**Films that contain lithium: mean nearest-neighbour distance, electron affinity and minimum direct gap**

Listed below are 11 films that contain lithium together with their mean nearest-neighbour distance, electron affinity and minimum direct gap. All values were obtained from r2SCAN calculations performed in the unnamed plane-wave code.

| crystal | crystal structure | film | mean nearest-neighbour distance (Å) | electron affinity (eV) | minimum direct gap (eV) |
|---|---|---|---|---|---|
| Li9Bi2Sb(001) | Immm | 7.0 Å | 2.742 | 3.369 | 0.861 |
| Li2Se(111) | antifluorite | 17.4 Å | 2.572 | 1.074 | 3.831 |
| Li5Zn7Ag2P7(110) | – | 14 Å, Ag at the surface | 2.454 | 3.643 | 1.027 |
| Li2S(110) | antifluorite | 8.1 Å | 2.400 | 1.474 | 4.132 |
| LiInO2(100) | I4_1/amd | 8.7 Å | 2.132 | 3.240 | 2.579 |
| Li5NCl2(11-20) | R-3m | 9.0 Å | 2.118 | 1.539 | 2.053 |
| Li2Nb2SO5(10-11) | – | 9 Å, S at the surface | 1.942 | 4.423 | 2.913 |
| Li2ClF(11-20) | P3m1 | 10.7 Å | 1.936 | 1.305 | 6.331 |
| Li2TiF6(001) | P4_2/mnm | 18.1 Å | 1.891 | 3.660 | 5.141 |
| LiNbO3(11-20) | R3c | 7.8 Å | 1.873 | 4.131 | 3.367 |
| Li2SO4(100) | P2_1/c | 8.1 Å | 1.599 | 0.779 | 6.697 |

The mean nearest-neighbour distance ranges from 1.599 Å for Li2SO4(100) to 2.742 Å for Li9Bi2Sb(001). A larger mean nearest-neighbour distance goes, for most of the crystals, with a smaller minimum direct gap.

One case that departs from this is Li2Se(111), whose mean nearest-neighbour distance of 2.572 Å exceeds the 2.118 Å of Li5NCl2(11-20), while its minimum direct gap of 3.831 eV is larger than the 2.053 eV of Li5NCl2(11-20). Li2Nb2SO5(10-11) and Li2ClF(11-20) differ little in the mean nearest-neighbour distance, at 1.942 Å and 1.936 Å, but their minimum direct gap, 2.913 eV and 6.331 eV, is distinctly different.